### Comparing formation energies in crystals of space group Amm2 that contain sulfur

We calculated the formation energies of 7 crystals of space group Amm2 that contain sulfur with PBEsol, using VASP. The results are shown in the table below. The mean atomic mass is given for reference. It follows from the formula and is not something the calculations produce.

```
crystal,mean atomic mass (u),formation energy (eV/atom)
ZnCd3Se3S,83.95,-0.572
Ag5BiS4Cl2,78.96,-0.165
TiSnPb2S6,77.33,-0.570
CuSbS2,62.36,-0.103
AlAgS2,49.74,-0.605
Cu2SeSO8,30.51,-0.868
NaLi5S6,20.84,-0.911
```

The crystal with the highest formation energy is CuSbS2 (-0.103 eV/atom), and the one with the lowest formation energy is NaLi5S6 (-0.911 eV/atom). In this table, a higher formation energy mostly comes with a higher mean atomic mass. We should read this as a tendency, since not every pair of crystals follows it. CuSbS2 does not follow this pattern. Its formation energy of -0.103 eV/atom is higher than the -0.572 eV/atom of ZnCd3Se3S, yet its mean atomic mass, 62.36 u, is lower than that of ZnCd3Se3S (83.95 u).